Properties of films that contain mercury: electron affinity and minimum direct gap

For each of 6 films that contain mercury, the table records the electron affinity and minimum direct gap as calculated with PBE in VASP 6.6.1.

```
crystal            crystal structure                    film  electron affinity (eV)  minimum direct gap (eV)
HgCdSe2(11-20)                     –  9 Å, Se at the surface                    4.60                    1.059
Hg5Te3Se2(100)                  Imm2                   4.6 Å                    4.01                    1.200
MgCd3HgTe5(100)                 Imm2                   7.0 Å                    3.95                    1.247
ZnCdHgTe3(010)                  Imm2                   4.6 Å                    3.70                    1.533
Zn2Cd2HgS5(11-20)                R3m                   6.1 Å                    4.26                    1.637
Cs2HgO2(110)                  I4/mmm                   9.6 Å                    1.53                    2.103
```

Crystals with a larger electron affinity tend to have a smaller minimum direct gap, although the relation is not strict. The tendency does not hold for Zn2Cd2HgS5(11-20) and MgCd3HgTe5(100). With an electron affinity of 4.26 eV, Zn2Cd2HgS5(11-20) exceeds MgCd3HgTe5(100) (3.95 eV), while its minimum direct gap of 1.637 eV is larger than the 1.247 eV of MgCd3HgTe5(100). The electron affinity ranges from 1.53 eV for Cs2HgO2(110) to 4.60 eV for HgCdSe2(11-20).